Calculations with PBEsol in GPAW gave the lattice parameter c and mean nearest-neighbour distance of the 13 crystals of space group P-62m that contain boron listed here.

```
crystal     c (Å)  mean nearest-neighbour distance (Å)
YRuB         3.40                                2.496
Au6Si2B      2.80                                2.484
ScRuB        3.17                                2.389
NbRuB        3.19                                2.343
HfCoB        3.30                                2.310
NbMnB        3.06                                2.266
NbCoB        3.28                                2.261
Ni6Sn2B      3.03                                2.254
FeMoB        3.06                                2.221
CoMoB        3.20                                2.218
Ni6Si2B      2.81                                2.214
Ni6BC2       3.23                                1.988
K3Ta3B2O12   3.91                                1.843
```

The largest lattice parameter c was calculated for K3Ta3B2O12, at 3.91 Å, and the smallest lattice parameter c for Au6Si2B, at 2.80 Å. Between the mean nearest-neighbour distance and the lattice parameter c, the table revealed no consistent tendency.